# Comparing band gap and formation energy across crystals of space group Pc that contain selenium

In this section we compare 9 crystals of space group Pc that contain selenium. With r2SCAN in GPAW, we calculate their band gap and formation energy, which the table lists. The formula of each crystal fixes its mean atomic mass, so this column is not a result of the calculations.

```
crystal       band gap (eV)  mean atomic mass (u)  formation energy (eV/atom)
Li2MgSnSe2S2            2.7                  47.4                       -1.17
TiSeS                   1.4                  53.0                       -1.16
Li2MgSnSe3S             2.5                  53.2                       -1.14
Li2MgSnSe4              2.4                  59.1                       -1.10
ZnCd3Se4                1.2                  89.8                       -0.77
ZrWSe4                  0.0                  98.5                       -0.69
Cd3HgSe4                0.6                 106.7                       -0.63
SnSeS                   1.8                  76.6                       -0.41
Cu3AsSe4                0.0                  72.7                       -0.15
```

Cu3AsSe4 has the highest formation energy in the table (-0.15 eV/atom), and Li2MgSnSe2S2 has the lowest formation energy (-1.17 eV/atom). The mean atomic mass and the formation energy mostly rise together: a higher mean atomic mass usually comes with a higher formation energy. The trend breaks for ZrWSe4 and Cu3AsSe4. Although the mean atomic mass of ZrWSe4 is higher (98.5 u, compared with 72.7 u for Cu3AsSe4), the formation energy of ZrWSe4 is lower (-0.69 eV/atom, compared with -0.15 eV/atom). The 3 crystals that contain magnesium have a mean formation energy of -1.14 eV/atom, while the others average -0.64 eV/atom.

Some of these crystals exist only on paper, and calculations like these do not reveal whether all of them can be made.